Table of distance to the site's neighbours and change in volume per atom for point defects in crystals that contain indium

Calculated distance to the site's neighbours and change in volume per atom of 9 point defects in crystals that contain indium. Method MS2, program GPAW.

```
crystal    crystal structure                                           defect  mean distance to neighbours (Å)  change in volume (%)
In2SbAs                 P3m1                                           25% Zn                            2.562                -6.997
Ga3InAs4               P-43m                                           25% Si                            2.467                -0.724
GaInP2                    Cm                                         16.7% Hf                            2.507                 0.347
GaIn2P3                I-4m2                        S-doped, cell of 30 atoms                            2.615                 0.881
Al5InN6                 P3m1                                          16.7% C                            2.011                 2.850
InSb                   I-4m2  25% Pb, +1.5% biaxial strain in the (001) plane                            2.965                 3.500
InAs             zinc blende                                           25% Pb                            2.771                 5.469
In2SeS2                   C2                                           25% Br                            3.063                 9.222
Ga2InCuO4              P-6m2                                           25% As                            2.755                18.862
```

In2SeS2 with 25% Br tops the table in distance to the site's neighbours with 3.063 Å, and Al5InN6 with 16.7% C comes last with 2.011 Å. Crystals with a larger distance to the site's neighbours mostly have a larger change in volume per atom. For In2SbAs with 25% Zn the distance to the site's neighbours is larger than for Al5InN6 with 16.7% C (2.562 Å, 2.011 Å), but the change in volume per atom is smaller (-6.997 %, 2.850 %). Distance to the site's neighbours hardly separates InAs with 25% Pb and Ga2InCuO4 with 25% As (2.771 Å, 2.755 Å), but change in volume per atom does (5.469 %, 18.862 %).